## Effective electron mass, band gap and volume per atom for crystals that contain scandium

Here are effective electron mass, band gap and volume per atom for 7 crystals that contain scandium. The calculations used PBEsol and were carried out in the unnamed code. Unlike the other columns, the mean atomic mass needs no calculation. It is fixed by the formula.

| crystal | electron mass (mₑ) | band gap (eV) | mean atomic mass (u) | volume per atom (Å³) |
|---|---|---|---|---|
| ScGaB2O6 (R-3) | 1.637 | 4.476 | 23.23 | 9.26 |
| ScAlO3 (R-3c) | 2.072 | 3.999 | 23.99 | 9.40 |
| ScInB2O6 (R-3) | 0.677 | 4.098 | 27.74 | 10.21 |
| Sc2InN3 (I4/mmm) | 0.281 | 0.473 | 41.13 | 11.65 |
| ScGa3C3 (P6_3/mmc) | 0.503 | 0.324 | 41.45 | 11.91 |
| Sc2ZrPbO6 (R32) | 0.749 | 2.360 | 48.43 | 12.62 |
| ScIn3C3 (P6_3/mmc) | 0.092 | 0.435 | 60.78 | 15.16 |

The band gaps mostly run against the volumes per atom. A crystal with a larger volume per atom usually has a smaller band gap. ScInB2O6 and ScAlO3 run against this tendency. The volume per atom of ScInB2O6 is larger, at 10.21 Å³ against 9.40 Å³. Yet its band gap is larger, at 4.098 eV against 3.999 eV. The 4 crystals that contain oxygen have a mean band gap of 3.733 eV. The others have a mean of 0.411 eV. The band gap ranges from 0.324 eV for ScGa3C3 to 4.476 eV for ScGaB2O6.